This table reports calculated degree of spin polarisation near the Fermi level, density of states near the Fermi level and maximum atomic spin moment for 12 crystals that contain platinum. The calculations used PBEsol in SIESTA. The calculations used structures previously relaxed with r2SCAN.

| crystal | structure | degree of spin polarisation (%) | DOS within 0.2 eV of the Fermi level (states/eV per atom) | max. spin moment of an atom (μB) |
|---|---|---|---|---|
| Fe2PtPb | F-43m | 18.22 | 0.56 | 3.0 |
| Fe2PtSn | F-43m | 29.48 | 0.51 | 3.0 |
| Fe2CoPt5 | I4/mmm | 38.70 | 0.81 | 3.1 |
| Fe2PtSi | F-43m | 39.13 | 0.65 | 2.8 |
| Fe2PdPt5 | I4/mmm | 40.42 | 1.08 | 3.3 |
| Co3Ni3PtW | P-4m2 | 49.53 | 1.13 | 1.0 |
| Fe2NiPt5 | I4/mmm | 49.60 | 1.00 | 3.2 |
| Fe3Pd3Pt2 | P-4m2 | 56.94 | 0.89 | 3.2 |
| Co4PtGe | P-6m2 | 57.80 | 1.28 | 1.6 |
| Fe3Co3Pt2 | P-4m2 | 62.29 | 1.00 | 2.9 |
| Fe3Pt | Cu3Au type | 67.43 | 1.11 | 2.8 |
| Ni4PdPt2 | R3m | 71.97 | 1.65 | 0.9 |

Across the table, degree of spin polarisation near the Fermi level and density of states near the Fermi level tend to increase together: crystals with a higher degree of spin polarisation near the Fermi level mostly have a higher density of states near the Fermi level. The tendency does not hold for Fe3Co3Pt2 relative to Co3Ni3PtW: with 62.29 % against 49.53 %, Fe3Co3Pt2 has the higher degree of spin polarisation near the Fermi level, but its density of states near the Fermi level of 1.00 states/eV per atom is lower than that of Co3Ni3PtW, 1.13 states/eV per atom. A similar departure occurs for Fe3Pd3Pt2 and Fe2PdPt5. Although Fe3Pd3Pt2 has the higher degree of spin polarisation near the Fermi level (56.94 %, compared with 40.42 % for Fe2PdPt5), the density of states near the Fermi level of Fe3Pd3Pt2 is lower, at 0.89 states/eV per atom against 1.08 states/eV per atom. Among the entries, the highest density of states near the Fermi level belongs to Ni4PdPt2, at 1.65 states/eV per atom, and the lowest to Fe2PtSn, at 0.51 states/eV per atom.